Listed below are 15 crystals that contain chlorine together with their net spin moment per atom and band gap, as calculated in GPAW 26.7.0 at the r2SCAN level.

| crystal | net moment per atom (μB) | band gap (eV) |
|---|---|---|
| Li6VBr4Cl4 (I4/mmm) | 0.20 | 2.5 |
| Rb2CuBr2Cl2 (Cmce) | 0.14 | 0.8 |
| K3NaCuCl6 (R-3m) | 0.09 | 0.0 |
| Li6VBr7Cl (I4mm) | 0.20 | 2.4 |
| MnH4BrClO2 (Cm) | 0.56 | 3.0 |
| RbNiCl3 (P6_3/mmc) | 0.40 | 2.2 |
| Tl2MoCl6 (Fm-3m) | 0.22 | 0.0 |
| CuH4Cl2O2 (C2/m) | 0.11 | 0.9 |
| Cs2NaVCl6 (Fm-3m) | 0.20 | 0.0 |
| Fe4AsC2Cl (P-6m2) | 0.87 | 0.0 |
| CsCoCl3 (P6_3/mmc) | 0.60 | 0.7 |
| KLiMnCl6 (P312) | 0.33 | 1.7 |
| KNaMnCl6 (P312) | 0.33 | 1.7 |
| Mg2FeCl6 (Fm-3m) | 0.47 | 0.0 |
| Ca2FeClO3 (P4/nmm) | 0.68 | 0.0 |

Knowing the net spin moment per atom of a crystal here tells us little about its band gap. The net spin moment per atom ranges from 0.09 μB for K3NaCuCl6 up to 0.87 μB for Fe4AsC2Cl. Of the crystals in the table, 3 contain iron. Their net spin moment per atom averages 0.67 μB, against 0.28 μB for the others.